**Comparing crystals that contain titanium by formation energy and band gap**

For 7 crystals that contain titanium, the table gives the formation energy and band gap as calculated with r2SCAN+D3(BJ)-ATM. The calculations were run in the unnamed code.

| crystal | formation energy (eV/atom) | band gap (eV) |
|---|---|---|
| Ti2Ta2NbSi5 (R3m) | -0.27 | 0.000 |
| HfTiO4 (I-4m2) | -3.54 | 2.632 |
| Ti3Br5ClF6 (C2) | -2.59 | 0.864 |
| Zr2TiZn3N6 (P31m) | -1.12 | 2.049 |
| HfTi3O8 (C222) | -3.44 | 2.677 |
| TiV2RuO8 (Imm2) | -2.42 | 0.000 |
| Ti3Br2Cl4F6 (C2/m) | -2.66 | 1.179 |

- The two ends of the formation energy column are Ti2Ta2NbSi5, whose value of -0.27 eV/atom is the highest, and HfTiO4, whose value of -3.54 eV/atom is the lowest.
- In this table, a larger band gap mostly goes along with a lower formation energy.
- This does not hold for Zr2TiZn3N6 and Ti3Br5ClF6. Although Zr2TiZn3N6 has the larger band gap of the two (2.049 eV against 0.864 eV), its formation energy is higher, at -1.12 eV/atom against -2.59 eV/atom.
- Among the crystals, 3 contain oxygen. Their mean formation energy is -3.13 eV/atom, compared with -1.66 eV/atom for the remaining ones.